## Maximum zone-centre phonon frequency without LO shift and band gap in a set of crystals of space group C2/m that contain oxygen

We used the unnamed code with PBE to calculate the maximum zone-centre phonon frequency without LO shift and band gap of 13 crystals of space group C2/m that contain oxygen. The table shows what came out.

| crystal | max. phonon at Γ, no LO shift (cm⁻¹) | band gap (eV) |
|---|---|---|
| HfSiO4 | 815.2 | 4.3 |
| InAgO | 492.9 | 0.0 |
| NbAlO4 | 902.3 | 3.6 |
| AlGaO3 | 762.9 | 3.1 |
| TiO2 | 815.0 | 2.8 |
| Lu2Si2O7 | 1061.0 | 4.7 |
| InCuO | 633.5 | 0.0 |
| HfSn3O8 | 721.2 | 1.7 |
| Sc2O3 | 673.4 | 4.1 |
| Na2CoSnO4 | 528.2 | 0.3 |
| NaBiO2 | 494.8 | 1.6 |
| Ta2O5 | 963.0 | 3.3 |
| BaAu2PbO4 | 546.4 | 0.0 |

In general, the band gap and the maximum zone-centre phonon frequency without LO shift go up together, although not in every case. One case that goes against this is Sc2O3 compared with TiO2. With a band gap of 4.1 eV against 2.8 eV, Sc2O3 has the larger band gap, but its maximum zone-centre phonon frequency without LO shift of 673.4 cm⁻¹ is lower than the 815.0 cm⁻¹ of TiO2.